A computational survey of mean nearest-neighbour distance and maximum atomic spin moment in films that contain cobalt

Calculated values of the mean nearest-neighbour distance and maximum atomic spin moment are presented for 11 films that contain cobalt. The calculations were carried out with Quantum ESPRESSO at the PBEsol level.

\begin{tabular}{lrrrr}
\hline
crystal & crystal structure & film & mean nearest-neighbour distance (Å) & max. spin moment of an atom (μB) \\
\hline
CdCoAs(100) & P4/nmm & 10.0 Å & 2.43 & 0.0 \\
CoCu2(311) & fluorite & 6.6 Å & 2.37 & 1.7 \\
FeCo2WP2(100) & Pmn2\_1 & 7.2 Å & 2.23 & 1.8 \\
Co3Ag(100) & Pmmn & 6.2 Å & 2.43 & 1.9 \\
Co2Ni(110) & I4/mmm & 8.6 Å & 2.40 & 1.9 \\
Co2Rh(001) & Immm & 11.5 Å & 2.47 & 1.9 \\
Co6Pd(100) & C2/m & 7.8 Å & 2.36 & 2.0 \\
FeCo2NiB2(110) & Fmm2 & 5.4 Å & 2.02 & 2.5 \\
Fe5Co2(110) & C2/m & 11.5 Å & 2.39 & 2.7 \\
AlFeCo2(110) & – & 8 Å, Fe at the surface & 2.40 & 2.8 \\
MnCo(110) & CsCl type & 7.9 Å & 2.37 & 3.1 \\
\hline
\end{tabular}

For the crystals listed, knowledge of the maximum atomic spin moment gives little indication of the mean nearest-neighbour distance.